## Films with (001) faces that contain tin: ionisation energy and minimum direct gap

Using Quantum ESPRESSO 7.5 and PBEsol, we calculated the ionisation energy and minimum direct gap of 13 films with (001) faces that contain tin, and the table that follows lists them for each crystal.

```
crystal         crystal structure                    film  ionisation energy (eV)  minimum direct gap (eV)
Ba2SnO4(001)               I4/mmm                   6.6 Å                   3.702                     2.47
Sn(001)                   diamond        11.4 Å, H-capped                   4.746                     0.49
Sc2SnO5(001)                 Cmcm                  15.7 Å                   5.347                     3.57
La2CdSnO6(001)             P2_1/c                   6.0 Å                   5.542                     2.15
SnF2(001)              P2_12_12_1                  16.3 Å                   5.649                     3.84
SnS2(001)                   Fd-3m                   7.8 Å                   5.992                     1.01
Zr3Sn2O10(001)                  –  8 Å, Sn at the surface                   6.166                     1.62
SnPbF4(001)                     –  8 Å, Sn at the surface                   6.375                     4.04
Na2CdSnS4(001)              I-42m                   6.6 Å                   6.453                     0.67
ZnSn2O5(001)                 Cmcm                  10.3 Å                   6.640                     0.91
SnO2(001)                    Pbcn                   5.3 Å                   7.389                     1.00
Hf3SnO8(001)                 Immm                   6.8 Å                   7.611                     3.23
ZnSnO3(001)                  C2/m                  17.7 Å                   7.720                     1.37
```

The minimum direct gap ranges from 0.49 eV for Sn(001) up to 4.04 eV for SnPbF4(001). The minimum direct gap and the ionisation energy do not appear to be related in any clear way for these crystals.